## Computed formation energy, mean nearest-neighbour distance and density of states near the Fermi level for crystals that contain silicon

Using VASP 6.6.1, the formation energy, mean nearest-neighbour distance and density of states near the Fermi level were calculated at the r2SCAN level for 16 crystals that contain silicon, and the values are summarised in the following table.

```
crystal,formation energy (eV/atom),mean nearest-neighbour distance (Å),DOS within 0.2 eV of the Fermi level (states/eV per atom)
Ni3Pt2Si3Ge2 (P3m1),-0.0831,2.39,0.4
Si3Ge2Sn5 (R3m),0.1195,2.54,0.1
Co2Pt2Si3Ge (Pm),-0.5273,2.32,0.2
WMoSiGe (Pmm2),-0.0140,2.53,0.3
ZrHf2TiSi4 (Pmm2),-0.4890,2.65,0.4
BePt2Si (Heusler),-0.4631,2.55,0.4
HfTa2Si6 (C222),-0.4606,2.59,0.2
HgSiSnO (R3m),-0.1739,2.23,0.1
Ti2WSiC4 (P3m1),-0.0821,1.96,0.3
NiPd2RuSi4 (Pm),-0.5423,2.37,0.2
Nb2VSi5Ge (I4mm),-0.3323,2.63,0.3
Ti2PdPtSi4 (Pm),-0.4964,2.43,0.4
GaSi (zinc blende),0.3237,2.42,0.6
W2Si3Ge (Amm2),-0.1756,2.60,0.1
HfPtSi2 (Pmn2_1),-0.6280,2.58,0.3
ThFe2Si2 (I4/mmm),-0.5282,2.44,0.6
```

Values of the formation energy range from -0.6280 eV/atom for HfPtSi2 to 0.3237 eV/atom for GaSi. Within this set, the formation energy does not vary with the mean nearest-neighbour distance in any systematic way.